**Summary of calculated transverse speed of sound, band gap and shear modulus in crystals that contain germanium**

Here we summarize PBEsol calculations in Quantum ESPRESSO of the transverse speed of sound, band gap and shear modulus for 7 crystals that contain germanium. Only the mean atomic mass is not a calculated result. It is obtained from the chemical formula.

```
crystal     structure  mean atomic mass (u)  transverse speed of sound (km/s)  band gap (eV)  shear modulus (GPa)
GeSn3O8           R-3                 46.40                              3.90            0.8                  111
Ti2NiPtGe2      P-4m2                 82.46                              2.97            0.4                   76
GeS         rock salt                 52.34                              3.44            0.0                   54
CaGe2          P6_3mc                 61.78                              2.80            0.0                   35
GeSn             Pmma                 95.67                              2.22            0.0                   27
SiGe2Sn3         P3m1                 88.25                              2.29            0.0                   27
Li2HgGeO4      C222_1                 43.89                              1.96            1.5                   22
```

The transverse speed of sound and the shear modulus tend to move in the same direction here, so crystals with a higher transverse speed of sound generally have a higher shear modulus. The trend does not hold for GeS and Ti2NiPtGe2. With 3.44 km/s against 2.97 km/s, GeS has the higher transverse speed of sound, and still its shear modulus, at 54 GPa, is lower than that of Ti2NiPtGe2, at 76 GPa. Of all the crystals listed, GeSn3O8 has the highest transverse speed of sound (3.90 km/s) and Li2HgGeO4 the lowest (1.96 km/s).